Films that contain lanthanum: surface energy, mean nearest-neighbour distance and work function

Below are the surface energy, mean nearest-neighbour distance and work function for 8 films that contain lanthanum. All values were calculated with PBEsol using VASP 6.6.1.

\begin{tabular}{lrrrrr}
\hline
crystal & crystal structure & film & surface energy (J/m²) & mean nearest-neighbour distance (Å) & work function (eV) \\
\hline
LaAl3Cu(100) & I4mm & 8.5 Å & 1.45 & 2.598 & 4.0 \\
La2Al6AuPt(010) & Cm & 8.7 Å & 1.44 & 2.636 & 4.0 \\
LaCu2Ge2(100) & I4/mmm & 4.2 Å & 1.41 & 2.524 & 4.0 \\
LaAuGe(11-20) & P6\_3mc & 6.7 Å & 1.29 & 2.776 & 3.8 \\
LaZn2(110) & Imma & 5.9 Å & 1.22 & 2.713 & 3.3 \\
LaScGe(100) & I4/mmm & 4.3 Å & 1.11 & 2.809 & 2.9 \\
LaAgSb2(100) & P4/nmm & 6.6 Å & 1.05 & 2.942 & 4.1 \\
LiLaBi2(100) & P4/nmm & 6.8 Å & 0.96 & 2.956 & 3.1 \\
\hline
\end{tabular}

- Looking at the mean nearest-neighbour distance column, the largest value belongs to LiLaBi2(100) (2.956 Å) and the smallest to LaCu2Ge2(100) (2.524 Å).
- In most cases, a crystal with a higher surface energy has a smaller mean nearest-neighbour distance.
- Against this tendency, LaAl3Cu(100) has a higher surface energy than LaCu2Ge2(100) (1.45 J/m² against 1.41 J/m²) and still a larger mean nearest-neighbour distance (2.598 Å against 2.524 Å).